### Net spin moment per atom and work function of films that contain chromium

Here, 8 films that contain chromium are listed with their net spin moment per atom and work function. Each value was computed with PBE in VASP 6.6.1. A relaxation with PBEsol was done first. The calculations here use the resulting structures.

```json
[
  {"crystal": "CrMoSi2(001)", "crystal structure": "P2_1", "film": "14.1 Å", "net moment per atom (μB)": 0.20, "work function (eV)": 4.115},
  {"crystal": "CrNi3(100)", "crystal structure": "I4/mmm", "film": "6.9 Å", "net moment per atom (μB)": 0.37, "work function (eV)": 4.660},
  {"crystal": "Y4CrNi3(001)", "crystal structure": "–", "film": "11 Å, Cr at the surface", "net moment per atom (μB)": 0.52, "work function (eV)": 3.218},
  {"crystal": "CrO2(001)", "crystal structure": "P4_2/mnm", "film": "7.2 Å", "net moment per atom (μB)": 0.67, "work function (eV)": 6.016},
  {"crystal": "CrPdSb2(10-10)", "crystal structure": "–", "film": "7 Å, Sb at the surface", "net moment per atom (μB)": 0.76, "work function (eV)": 4.653},
  {"crystal": "CrPdSiSb(10-10)", "crystal structure": "–", "film": "7 Å, Si at the surface", "net moment per atom (μB)": 0.78, "work function (eV)": 4.418},
  {"crystal": "Mn3CrTe4(10-10)", "crystal structure": "P-3m1", "film": "10.7 Å", "net moment per atom (μB)": 1.91, "work function (eV)": 4.527},
  {"crystal": "CrTe(10-10)", "crystal structure": "NiAs type", "film": "7.0 Å", "net moment per atom (μB)": 1.95, "work function (eV)": 4.422}
]
```

Knowing the net spin moment per atom of a crystal in this table does not help much to guess its work function.